Values of density and volume per atom in crystals of three elements

For 9 crystals of three elements, we calculated the density and volume per atom with PBE, using VASP 6.6.1. The results are collected in the table below. The mean atomic mass is not produced by the calculations but is fixed by the formula.

```
crystal   structure  density (g/cm³)  volume per atom (Å³)  mean atomic mass (u)
Zn3Al2O6        R3m              4.8                  10.9                    31
AlNi2Mo     Heusler              7.7                  12.9                    60
Ca3Al2N4       C2/c              3.1                  13.6                    26
KLaAl8         C2/m              2.9                  22.2                    39
KHg4As3      P4/mmm              8.2                  27.0                   133
Y3Ga9Pt2       Immm              8.1                  18.8                    92
W3Si4Ge2         Cm             10.5                  14.3                    90
ZrHfO4     P2_12_12              7.3                  12.6                    56
In2SbAs        R-3m              6.7                  26.4                   107
```

Crystals with a higher density mostly show a higher mean atomic mass too, although not every pair need follow this. One exception is given by AlNi2Mo and In2SbAs: the density is higher for AlNi2Mo (7.7 g/cm³) than for In2SbAs (6.7 g/cm³), while the mean atomic mass is lower for AlNi2Mo (60 u) than for In2SbAs (107 u). What makes In2SbAs less dense than AlNi2Mo, even with its heavier atoms, is the space each atom takes up: 26.4 Å³, against 12.9 Å³. Splitting the table, we find a mean density of 4.6 g/cm³ for the 4 crystals that contain aluminium and of 8.2 g/cm³ for all others. Because PBE usually overestimates volumes by a small amount, the resulting densities are slightly too low.